Calculated Young's modulus, formation energy and Debye temperature of crystals that contain arsenic

This table holds calculated values of the Young's modulus, formation energy and Debye temperature for 10 crystals that contain arsenic, obtained with PET-MAD-S 1.6 in UPET. Unlike the other values, the mean atomic mass follows from the formula and requires no calculation.

<table>
<tr><th>crystal</th><th>Young's modulus (GPa)</th><th>formation energy (eV/atom)</th><th>elastic Debye temperature (K)</th><th>mean atomic mass (u)</th></tr>
<tr><td>K4HgAs2 (R-3m)</td><td>17.65</td><td>−0.578</td><td>144.3</td><td>72.4</td></tr>
<tr><td>In6Sb5As (Cm)</td><td>54.79</td><td>−0.252</td><td>199.3</td><td>114.4</td></tr>
<tr><td>In2AsP (R3m)</td><td>69.08</td><td>−0.372</td><td>251.1</td><td>83.9</td></tr>
<tr><td>MgSnAsP (R3m)</td><td>55.82</td><td>−0.310</td><td>260.4</td><td>62.2</td></tr>
<tr><td>In3AsP2 (C222)</td><td>72.19</td><td>−0.374</td><td>262.0</td><td>80.2</td></tr>
<tr><td>In6AsP5 (C222)</td><td>74.69</td><td>−0.374</td><td>272.2</td><td>76.6</td></tr>
<tr><td>In3AsPN (Imm2)</td><td>88.18</td><td>−0.151</td><td>286.4</td><td>77.4</td></tr>
<tr><td>Al4Sb2AsP (Cm)</td><td>87.84</td><td>−0.423</td><td>343.8</td><td>57.2</td></tr>
<tr><td>Ga5AsP3N (Cm)</td><td>138.15</td><td>−0.412</td><td>427.7</td><td>53.0</td></tr>
<tr><td>TaNb3As2P2 (Cm)</td><td>242.40</td><td>−0.922</td><td>440.3</td><td>83.9</td></tr>
</table>

Crystals with a higher Debye temperature tend to have a higher Young's modulus as well, though the relation is not strict. MgSnAsP and In2AsP go against this tendency: MgSnAsP has the higher Debye temperature (260.4 K against 251.1 K), yet its Young's modulus is lower (55.82 GPa against 69.08 GPa). The Debye temperature ranges from 144.3 K for K4HgAs2 to 440.3 K for TaNb3As2P2.